# Crystals of space group P3m1 that contain hydrogen: calculated lattice parameter c, minimum optical phonon frequency, formation energy and mean nearest-neighbour distance

What follows is a table of 6 crystals of space group P3m1 that contain hydrogen together with their lattice parameter c, minimum optical phonon frequency, formation energy and mean nearest-neighbour distance, each value calculated with PET-OMat-S in UPET.

```
crystal,c (Å),min. optical phonon at Γ (cm⁻¹),formation energy (eV/atom),mean nearest-neighbour distance (Å)
SrGaGeH,4.9765,115,-0.4800,2.14
BaGaGeH,5.1860,101,-0.4885,2.18
CaGaGeH,4.7642,141,-0.4311,2.11
MnMoH,4.4393,153,0.0562,1.93
GaCdGeH,5.3757,-154,0.2519,2.10
Sr2PH,6.9659,95,-0.8073,2.72
```

Comparing the columns shows that a smaller lattice parameter c mostly accompanies a higher minimum optical phonon frequency, even if the pattern has exceptions. Not every pair fits the tendency. The minimum optical phonon frequency of Sr2PH (95 cm⁻¹) is higher than that of GaCdGeH (-154 cm⁻¹), but the lattice parameter c of Sr2PH, 6.9659 Å, is larger than the 5.3757 Å found for GaCdGeH. Looking at the lattice parameter c column, Sr2PH stands at the top with 6.9659 Å, whereas MnMoH, at 4.4393 Å, has the smallest lattice parameter c of the table. With one element stepping down its group through CaGaGeH 4.7642 Å, SrGaGeH 4.9765 Å, BaGaGeH 5.1860 Å, the lattice parameter c rises from each member to the next.

The phonon frequencies are tabulated with imaginary values shown as negative, and a structure with any such value is not stable in the form that was calculated.